Below are the maximum gap near the Fermi level and distance to the site's neighbours of 13 point defects in crystals that contain selenium. Every value was computed with PBEsol using GPAW.

| crystal | crystal structure | defect | max. gap near the Fermi level (eV) | mean distance to neighbours (Å) |
|---|---|---|---|---|
| BeSe | zinc blende | Cl-doped, cell of 54 atoms | 2.478 | 2.3384 |
| Zn2SeS | P-4m2 | 25% Al, +0.5% biaxial strain in the (001) plane | 1.568 | 2.3790 |
| Ga2InSe3 | – | 25% Ge, sheet | 1.379 | 2.5103 |
| MgSc2Se4 | I4_1/amd | P-doped, cell of 28 atoms | 0.814 | 2.5637 |
| MgZn2CdSe4 | Pm | 12.5% Ga | 0.811 | 2.5710 |
| Ga4Te2SeS | – | 12.5% Ge, sheet | 0.765 | 2.5868 |
| As2Se2S | – | 25% P, sheet | 0.687 | 2.3488 |
| As2Se3 | – | 5.56% I, sheet | 0.549 | 2.7795 |
| NaLiCu2Se2 | P4mm | 25% Br | 0.489 | 3.2974 |
| ZnCd3Se4 | P-43m | In-doped, cell of 32 atoms | 0.473 | 2.6471 |
| Sb4Te3Se3 | – | 25% Sn, sheet | 0.438 | 2.9101 |
| Mn2SeS | R-3m | I-doped, cell of 28 atoms | 0.416 | 2.9238 |
| Cd3Se2S | P3m1 | 8.33% Br | 0.385 | 2.8557 |

Crystals with a larger distance to the site's neighbours mostly show a smaller maximum gap near the Fermi level, with some exceptions. One exception is P-doped MgSc2Se4 against As2Se2S with 25% P: P-doped MgSc2Se4 has the larger distance to the site's neighbours (2.5637 Å against 2.3488 Å), yet its maximum gap near the Fermi level is larger, at 0.814 eV compared with 0.687 eV.